Ionisation energy, band gap and electron affinity of films that contain indium

The table lists the ionisation energy, band gap and electron affinity of 13 films that contain indium, calculated with PBE+D3 in CP2K. The crystal structures come from an earlier relaxation with PBE.

| crystal | crystal structure | film | ionisation energy (eV) | band gap (eV) | electron affinity (eV) |
|---|---|---|---|---|---|
| GaInAsP(010) | Cm | 4.1 Å | 5.6 | 1.94 | 3.7 |
| InAlSb2(11-20) | R3m | 4.5 Å | 5.0 | 1.23 | 3.7 |
| GaInAsN(11-20) | R3m | 3.7 Å | 5.1 | 1.26 | 3.8 |
| Al4InN5(10-10) | – | 14 Å, In at the surface | 4.7 | 0.75 | 3.9 |
| GaInSb2(11-20) | R3m | 9.1 Å | 4.6 | 0.64 | 4.0 |
| Al5Ga5In5Sb6As9(010) | – | 10 Å, Sb at the surface | 4.3 | 0.28 | 4.1 |
| AlGaInN3(11-20) | P3m1 | 8.2 Å | 5.2 | 0.88 | 4.4 |
| ZnAlInO4(11-20) | R3m | 4.9 Å | 5.8 | 1.23 | 4.5 |
| InN(11-20) | wurtzite | 7.2 Å | 5.4 | 0.54 | 4.8 |
| ZnIn2Se4(101) | I-42m | 15.7 Å | 5.8 | 0.85 | 4.9 |
| AlInS3(10-10) | R-3 | 7.3 Å | 6.4 | 1.46 | 5.0 |
| InHO2(100) | Pmn2_1 | 6.7 Å | 6.7 | 1.58 | 5.1 |
| In2S3(10-11) | R-3c | 8.2 Å | 6.7 | 1.40 | 5.3 |

For the 3 crystals that contain antimony, the mean ionisation energy is 4.6 eV. For the rest it is 5.7 eV. In most cases, the crystals with the larger electron affinity also have the higher ionisation energy. Exceptions exist. For Al5Ga5In5Sb6As9(010), the electron affinity is 4.1 eV and the ionisation energy 4.3 eV, for GaInAsP(010) they are 3.7 eV and 5.6 eV, so the electron affinity of Al5Ga5In5Sb6As9(010) is larger while its ionisation energy is lower.